I used VASP with HSE12 to calculate the electron affinity, minimum direct gap and ionisation energy of the 6 films that contain oxygen in this table. The structures were relaxed beforehand with HSE06, not with the method used here.

| crystal | crystal structure | film | electron affinity (eV) | minimum direct gap (eV) | ionisation energy (eV) |
|---|---|---|---|---|---|
| SnO2(101) | rutile | 8.0 Å | 5.9 | 2.7 | 8.594 |
| TaNO(110) | P2_1/c | 10.5 Å | 3.0 | 3.3 | 6.210 |
| SrO2(100) | Cmcm | 7.7 Å | 1.1 | 4.4 | 5.412 |
| Li3AlGa2O6(010) | Cm | 13.8 Å | 3.5 | 3.8 | 7.259 |
| GaHO2(010) | Pnma | 4.5 Å | 4.9 | 5.3 | 10.061 |
| HfO2(110) | P2_1/c | 7.2 Å | 1.5 | 5.8 | 7.346 |

As a rule in this table, a higher ionisation energy goes together with a larger electron affinity. GaHO2(010) and SnO2(101) go against this. GaHO2(010) has the higher ionisation energy of the two, 10.061 eV compared with 8.594 eV, but its electron affinity, 4.9 eV, is smaller than the 5.9 eV of SnO2(101). For Li3AlGa2O6(010) I get an ionisation energy of 7.259 eV and for HfO2(110) one of 7.346 eV, so nearly the same. Their electron affinities, 3.5 eV and 1.5 eV, are clearly apart. I get the largest electron affinity for SnO2(101), at 5.9 eV, and the smallest electron affinity for SrO2(100), at 1.1 eV.